Below are volume per atom, density and formation energy of 18 crystals that contain sulfur, calculated with LDA using VASP. Only the mean atomic mass is not calculated. It is fixed by the formula. Such calculations leave open whether all of these crystals can be made, since some exist only on paper.

| crystal | structure | volume per atom (Å³) | mean atomic mass (u) | density (g/cm³) | formation energy (eV/atom) |
|---|---|---|---|---|---|
| LiY3Se2S3 | P-62m | 32.7 | 58.6 | 3.0 | -1.499 |
| Y2GaInS6 | P-6m2 | 22.7 | 55.5 | 4.1 | -1.358 |
| Ta3SnS6 | P6_3/mcm | 20.2 | 85.4 | 7.0 | -1.194 |
| NbMo3S8 | P-6m2 | 17.3 | 53.1 | 5.1 | -1.116 |
| MgZn2S3 | P3m1 | 19.7 | 41.9 | 3.5 | -1.086 |
| NbMoSeS3 | P3m1 | 18.2 | 60.7 | 5.5 | -1.027 |
| Cs2MnS2 | Ibam | 30.0 | 77.0 | 4.3 | -0.949 |
| Mg3BeHg3S7 | R3m | 22.0 | 64.9 | 4.9 | -0.855 |
| TaNbW2S8 | Cmmm | 18.7 | 74.8 | 6.6 | -0.848 |
| FeRuS4 | P2/m | 13.9 | 47.5 | 5.7 | -0.823 |
| CdS | wurtzite | 24.1 | 72.2 | 5.0 | -0.676 |
| InS | R3m | 24.9 | 73.4 | 4.9 | -0.599 |
| CdS | WC type | 19.8 | 72.2 | 6.1 | -0.387 |
| Cd4GeTe2S3 | I4mm | 23.0 | 87.4 | 6.3 | -0.372 |
| Pd3PbS4 | Pmmm | 20.4 | 81.8 | 6.7 | -0.367 |
| In2TeS | Ama2 | 26.7 | 97.3 | 6.1 | -0.347 |
| Ge2Sb2S5 | Cm | 21.9 | 61.0 | 4.6 | -0.321 |
| Bi3SbTe4S2 | Cm | 29.5 | 132.3 | 7.4 | -0.249 |

- Crystals with a higher density mostly have a higher mean atomic mass as well.
- FeRuS4 and Cs2MnS2 go against this: FeRuS4 has the higher density of the two (5.7 g/cm³ against 4.3 g/cm³), yet its mean atomic mass is lower, 47.5 u against 77.0 u.
- Cs2MnS2 is the less dense of the two even with heavier atoms. The reason is the room they take, 30.0 Å³ per atom compared with 13.9 Å³ for FeRuS4, because density is mass per atom over volume per atom.
- Another case runs against the tendency. The density of NbMo3S8 (5.1 g/cm³) is higher than that of Ge2Sb2S5 (4.6 g/cm³), whereas the mean atomic mass of NbMo3S8 (53.1 u) is lower than the mean atomic mass of Ge2Sb2S5 (61.0 u).
- The lower density of Ge2Sb2S5 comes entirely from the space its atoms occupy. Its volume per atom is 21.9 Å³, compared with 17.3 Å³ for NbMo3S8, and this more than offsets its heavier atoms.
- At the top of the range in density stands Bi3SbTe4S2 with 7.4 g/cm³. At the bottom stands LiY3Se2S3 with 3.0 g/cm³.